Point defects in crystals that contain copper: defect formation energy, outward shift of the neighbours and density of states near the Fermi level

Below are the defect formation energy, outward shift of the neighbours and density of states near the Fermi level of 9 point defects in crystals that contain copper. All values were calculated with LDA using VASP.

```json
[
  {"crystal": "CuSn", "crystal structure": "NiAs type", "defect": "Cu vacancy, cell of 31 atoms", "defect formation energy (eV)": 0.560, "mean outward shift of neighbours (Å)": -0.067, "DOS within 0.4 eV of the Fermi level (states/eV per atom)": 0.3},
  {"crystal": "MgCuO2", "crystal structure": "I4_1/amd", "defect": "Cu vacancy, cell of 31 atoms", "defect formation energy (eV)": 0.880, "mean outward shift of neighbours (Å)": 0.163, "DOS within 0.4 eV of the Fermi level (states/eV per atom)": 0.4},
  {"crystal": "Al2CoCu", "crystal structure": "P4/mmm", "defect": "Cu-on-Al antisite, cell of 32 atoms", "defect formation energy (eV)": 0.948, "mean outward shift of neighbours (Å)": -0.010, "DOS within 0.4 eV of the Fermi level (states/eV per atom)": 0.4},
  {"crystal": "Be3Cu", "crystal structure": "C2/m", "defect": "Be vacancy (site 1 of 3), cell of 23 atoms", "defect formation energy (eV)": 0.959, "mean outward shift of neighbours (Å)": -0.029, "DOS within 0.4 eV of the Fermi level (states/eV per atom)": 0.2},
  {"crystal": "Hf3Cu4Ge2", "crystal structure": "P-62m", "defect": "Cu vacancy (9-fold site), cell of 26 atoms", "defect formation energy (eV)": 1.145, "mean outward shift of neighbours (Å)": -0.092, "DOS within 0.4 eV of the Fermi level (states/eV per atom)": 0.4},
  {"crystal": "Cu", "crystal structure": "fcc", "defect": "Cu vacancy, cell of 26 atoms", "defect formation energy (eV)": 1.286, "mean outward shift of neighbours (Å)": -0.026, "DOS within 0.4 eV of the Fermi level (states/eV per atom)": 0.3},
  {"crystal": "TiCu", "crystal structure": "P4/nmm", "defect": "Cu vacancy, −1.5% biaxial strain in the (001) plane, cell of 31 atoms", "defect formation energy (eV)": 1.313, "mean outward shift of neighbours (Å)": -0.025, "DOS within 0.4 eV of the Fermi level (states/eV per atom)": 0.6},
  {"crystal": "Cu2IN", "crystal structure": "I-4m2", "defect": "Cu vacancy, cell of 35 atoms", "defect formation energy (eV)": 1.735, "mean outward shift of neighbours (Å)": 0.041, "DOS within 0.4 eV of the Fermi level (states/eV per atom)": 0.6},
  {"crystal": "ZnCuO2", "crystal structure": "P3m1", "defect": "Cu-on-Zn antisite, cell of 36 atoms", "defect formation energy (eV)": 2.099, "mean outward shift of neighbours (Å)": -0.017, "DOS within 0.4 eV of the Fermi level (states/eV per atom)": 0.7}
]
```

The highest defect formation energy in the table belongs to the Cu-on-Zn antisite in ZnCuO2 (2.099 eV), the lowest to the Cu vacancy in CuSn (0.560 eV). In most cases, the crystals whose defect formation energy is higher also have a higher density of states near the Fermi level. Not every pair follows this. For the Cu vacancy in Cu, the defect formation energy is higher than for the Cu vacancy in MgCuO2 (1.286 eV against 0.880 eV), but the density of states near the Fermi level is lower (0.3 states/eV per atom against 0.4 states/eV per atom). The defect formation energy of the Cu-on-Al antisite in Al2CoCu is 0.948 eV, close to the 0.959 eV of the Be vacancy in Be3Cu, yet the density of states near the Fermi level is 0.4 states/eV per atom against 0.2 states/eV per atom.

For the defect energies, the defects are neutral and the reference for exchanged atoms is the pure elements.